### Elastic constant C44, volume per atom and Debye temperature for a set of crystals of space group Pm-3m

For 10 crystals of space group Pm-3m, the elastic constant C44, volume per atom and Debye temperature were calculated in UPET at the PET-OMat-S level and are listed below.

```
crystal    C44 (GPa)  volume per atom (Å³)  elastic Debye temperature (K)
CaB6           37.79                10.176                         870.59
Zr3TaC4       154.76                12.512                         643.41
Sc3SnC         73.96                18.651                         507.74
LiNi3C         38.09                10.463                         491.46
SrCo3O4        60.28                12.117                         488.75
Al8Pt3Ru5     112.36                13.741                         473.08
SrEu3O4        60.23                16.720                         375.75
Y3TlC          60.73                23.813                         350.64
CdSn3S4        16.78                24.025                         263.44
Cd4Te3S        19.32                27.026                         206.44
```

At the top of the volume per atom range sits Cd4Te3S with 27.026 Å³. At the bottom is CaB6 with 10.176 Å³. By and large, volume per atom decreases as Debye temperature increases across these crystals. Against the tendency, Zr3TaC4 shows a higher Debye temperature than LiNi3C (643.41 K vs. 491.46 K), while its volume per atom is larger (12.512 Å³ vs. 10.463 Å³).